We calculated the formation energy, density and mean nearest-neighbour distance of 11 crystals that contain tin with SevenNet-l3i5 in SevenNet 0.13.0. The results are collected in the table below. Only the mean atomic mass does not come from the calculations. It is computed from the formula.

```
crystal        structure  formation energy (eV/atom)  mean atomic mass (u)  density (g/cm³)  mean nearest-neighbour distance (Å)
GeSnPbC             P3m1                       0.714                 102.6              7.5                                2.403
Ta6HgSn             Pm-3                       0.071                 175.6             15.5                                2.727
Si14GeSn           P-4m2                       0.049                  36.5              2.8                                2.389
AuSn2Sb2            C222                       0.001                 135.6              8.5                                2.901
Ag3Au5Sn8           C2/m                      −0.117                 141.1              9.8                                2.871
SnPbSO2             I4mm                      −0.872                  78.0              7.4                                2.345
Mg2SnPBr3         P4/mmm                      −0.905                  62.6              4.0                                2.801
Mg2ZnSnO4           Cmmm                      −1.702                  37.1              5.2                                2.212
ZrHfSn2Pb4O12       Amm2                      −1.938                  76.4              8.7                                2.155
Mg2GeSnO6             Cm                      −1.956                  33.6              4.6                                1.888
Ca2TiSnO6           Pmm2                      −2.594                  34.3              4.4                                2.033
```

Among these crystals, the density ranges from 2.8 g/cm³ for Si14GeSn to 15.5 g/cm³ for Ta6HgSn. When the crystals are compared by density, those with a higher density mostly also have a higher mean atomic mass. Compare ZrHfSn2Pb4O12 and GeSnPbC. ZrHfSn2Pb4O12 has the higher density, 8.7 g/cm³ against 7.5 g/cm³. Its mean atomic mass, however, is lower: 76.4 u against 102.6 u. A larger volume per atom accounts for the lower density of GeSnPbC. Each atom of GeSnPbC occupies 22.80 Å³, while each atom of ZrHfSn2Pb4O12 occupies 14.57 Å³. Density is mean atomic mass over volume per atom, so GeSnPbC ends up less dense than ZrHfSn2Pb4O12 despite its heavier atoms. The mean density is 4.6 g/cm³ for the 3 crystals that contain magnesium and 8.1 g/cm³ for the crystals that do not.